### Crystals with the cubic perovskite structure: maximum atomic spin moment, lattice parameter a and longitudinal speed of sound

For 10 crystals with the cubic perovskite structure, maximum atomic spin moment, lattice parameter a and longitudinal speed of sound were calculated with r2SCAN, using VASP 6.6.1. The results are collected below.

| crystal | max. spin moment of an atom (μB) | a (Å) | longitudinal speed of sound (km/s) |
|---|---|---|---|
| KCoF3 | 2.76 | 4.0344 | 5.60 |
| CsMnF3 | 4.63 | 4.3226 | 4.83 |
| BaCrO3 | 2.11 | 3.9207 | 6.66 |
| MnTlF3 | 4.62 | 4.2345 | 4.12 |
| GdGaO3 | 6.75 | 3.8180 | 6.67 |
| SrFeO3 | 3.36 | 3.8338 | 7.25 |
| RbMnF3 | 4.63 | 4.2321 | 5.27 |
| BaFeO3 | 3.45 | 3.9407 | 6.65 |
| KMnF3 | 4.62 | 4.1839 | 5.82 |
| KFeF3 | 3.72 | 4.0887 | 6.04 |

For most crystals, the higher the longitudinal speed of sound, the smaller the lattice parameter a. The trend does not always hold. CsMnF3 has a higher longitudinal speed of sound than MnTlF3 (4.83 km/s against 4.12 km/s), yet its lattice parameter a is larger: 4.3226 Å compared with 4.2345 Å. A mean longitudinal speed of sound of 6.81 km/s holds for the 4 crystals that contain oxygen. The rest average 5.28 km/s.